The mean nearest-neighbour distances below were calculated for 9 crystals that contain oxygen with SevenNet-0, using SevenNet. The mean atomic mass column is derived from the formula, not computed.

<table>
<tr><th>crystal</th><th>mean nearest-neighbour distance (Å)</th><th>mean atomic mass (u)</th></tr>
<tr><td>TaAlGe2O8 (I-4m2)</td><td>1.795</td><td>40.1</td></tr>
<tr><td>CdSiO3 (Cm)</td><td>1.807</td><td>37.7</td></tr>
<tr><td>Ta3VO10 (Pm)</td><td>1.873</td><td>53.8</td></tr>
<tr><td>IrWO4 (I4_1md)</td><td>1.996</td><td>73.3</td></tr>
<tr><td>TlAgGe2O6 (R-3)</td><td>2.033</td><td>55.4</td></tr>
<tr><td>HfCd2PbO6 (I4/m)</td><td>2.144</td><td>70.7</td></tr>
<tr><td>SrCaNb2O6 (I-42m)</td><td>2.157</td><td>41.0</td></tr>
<tr><td>LaClO (P4/nmm)</td><td>2.665</td><td>63.5</td></tr>
<tr><td>BaCa2PbO (P4/mmm)</td><td>2.766</td><td>88.1</td></tr>
</table>

BaCa2PbO has the largest mean nearest-neighbour distance in the table, 2.766 Å, and TaAlGe2O8 the smallest mean nearest-neighbour distance, 1.795 Å. Crystals with a higher mean atomic mass mostly have a larger mean nearest-neighbour distance as well. Not all crystals follow this. IrWO4 has a higher mean atomic mass than SrCaNb2O6 (73.3 u against 41.0 u) but a smaller mean nearest-neighbour distance (1.996 Å against 2.157 Å).